The following table summarises the ionisation energy, band gap and surface energy obtained so far for 8 films that contain oxygen. Every value comes from a calculation with PBE+D3, run in SIESTA.

```
crystal	crystal structure	film	ionisation energy (eV)	band gap (eV)	surface energy (J/m²)
ZnSnO3(0001)	R-3	9.5 Å	6.88	1.908	0.881
CdO(110)	zinc blende	9.0 Å	5.61	0.638	1.050
MgPbO2(100)	P4/nmm	8.0 Å	4.31	0.307	1.211
LaSbO4(001)	Pbcn	7.7 Å	6.16	1.837	1.317
In2O3(0001)	R-3c	9.7 Å	6.67	1.354	1.326
ZnO(10-10)	wurtzite	11.2 Å	5.90	1.106	1.365
SnSiO4(010)	Cmmm	12.9 Å	7.29	1.085	1.379
MgO(001)	rock salt	16.8 Å	5.09	4.000	1.410
```

The highest surface energy in the table belongs to MgO(001) (1.410 J/m²), and the lowest to ZnSnO3(0001) (0.881 J/m²). Within this set, the surface energy does not follow the band gap in any recognisable way.